## Crystals that contain tin: computed mean nearest-neighbour distance, formation energy and density

We calculated mean nearest-neighbour distance, formation energy and density for 12 crystals that contain tin with SevenNet-l3i5 in SevenNet, and the results are collected in the table below. Keep in mind that the mean atomic mass is taken from the formula rather than calculated.

```
crystal,structure,mean nearest-neighbour distance (Å),mean atomic mass (u),formation energy (eV/atom),density (g/cm³)
SnSiO4,P2_1/c,1.831,35.1,-2.02,5.8
Mg2Sn3O8,P6_3mc,2.067,41.0,-1.93,5.4
SrCaSn2O6,I-42m,2.170,46.1,-2.19,5.7
HfSn3O8,Amm2,2.045,55.2,-1.99,7.8
Sr2HfSnO6,P4/mbm,2.188,56.8,-2.81,6.8
SrZrSnPbO6,Pm,2.168,60.1,-2.30,6.8
ZrSnPb2O6,Pmm2,2.154,72.0,-1.90,8.1
CdSnP2,P-4m2,2.570,73.3,-0.10,4.6
Sn4Se7S,C2,2.545,88.3,-0.32,4.3
GeSn,wurtzite,2.665,95.7,0.01,5.5
HgGeSnO,R3m,2.279,102.0,-0.19,6.9
SiSn2Pb,R3m,2.708,118.2,0.23,5.7
```

In most cases a larger mean nearest-neighbour distance goes along with a higher mean atomic mass. The trend breaks for SrCaSn2O6 and ZrSnPb2O6. With 2.170 Å against 2.154 Å, the mean nearest-neighbour distance of SrCaSn2O6 is larger, while its mean atomic mass of 46.1 u is lower than the 72.0 u of ZrSnPb2O6. Of all the crystals listed, SiSn2Pb has the largest mean nearest-neighbour distance (2.708 Å) and SnSiO4 the smallest (1.831 Å).